We report here the defect formation energy, outward shift of the neighbours and maximum shift of a host atom of 13 point defects in crystals that contain indium. Each value comes from a PBEsol calculation run in GPAW.

```
crystal       crystal structure                                                       defect  defect formation energy (eV)  mean outward shift of neighbours (Å)  max. shift of a host atom (Å)
Nb6InSn                    Pm-3                          Sn-on-In antisite, cell of 32 atoms                        -0.804                                -0.007                          0.009
AlGa2InSb4                  R3m            Al-on-Ga antisite (site 1 of 2), cell of 32 atoms                         0.017                                 0.008                          0.009
InTe                  rock salt                                 In vacancy, cell of 31 atoms                         0.480                                 0.013                          0.032
Li2InAg                   F-43m  Ag-on-Li antisite (next to 4 Ag and 4 Li), cell of 32 atoms                         0.397                                -0.006                          0.032
In2GeTe4                      –                   Ge-on-In antisite, sheet, cell of 28 atoms                         0.426                                -0.045                          0.147
GaInAs2                    P3m1  In-on-As antisite (next to 3 Ga and 1 In), cell of 36 atoms                         1.918                                 0.112                          0.149
Al2In2SbAs3                 R3m                          In-on-Sb antisite, cell of 32 atoms                         0.759                                -0.027                          0.161
Zn2In2S5                      –            Zn vacancy (site 2 of 2), sheet, cell of 35 atoms                         0.990                                -0.112                          0.259
GaInPt             half-Heusler                                 Pt vacancy, cell of 23 atoms                         1.746                                -0.093                          0.293
AlInAsP                    Pmm2                          Al-on-As antisite, cell of 32 atoms                         3.037                                 0.033                          0.315
In2AsP                       Pm                   As vacancy (site 2 of 3), cell of 23 atoms                         2.289                                -0.207                          0.682
Al2Ga3In2As7                 Cm         As vacancy (next to 3 Al and 1 In), cell of 27 atoms                         3.200                                -0.250                          1.006
VInC2                       R3m                                  V vacancy, cell of 27 atoms                         3.162                                 0.964                          3.030
```

- The highest defect formation energy in the table belongs to the As vacancy in Al2Ga3In2As7, at 3.200 eV, and the lowest to the Sn-on-In antisite in Nb6InSn, at -0.804 eV.
- There is a general tendency for the maximum shift of a host atom to be larger in crystals whose defect formation energy is higher.
- Against this trend, the In-on-As antisite in GaInAs2 has a higher defect formation energy than the Zn vacancy in Zn2In2S5 (1.918 eV versus 0.990 eV), and still the maximum shift of a host atom of the In-on-As antisite in GaInAs2 is smaller: 0.149 Å against 0.259 Å.
- Although the As vacancy in Al2Ga3In2As7 and the V vacancy in VInC2 are very close in defect formation energy, at 3.200 eV and 3.162 eV, their values of the maximum shift of a host atom, 1.006 Å and 3.030 Å, are clearly apart.
- If the table is split into the 5 crystals that contain arsenic and the remainder, the mean defect formation energy is 2.241 eV in the first group and 0.802 eV in the second.

Defect energies here refer to neutral defects and to exchange of atoms with the pure elements.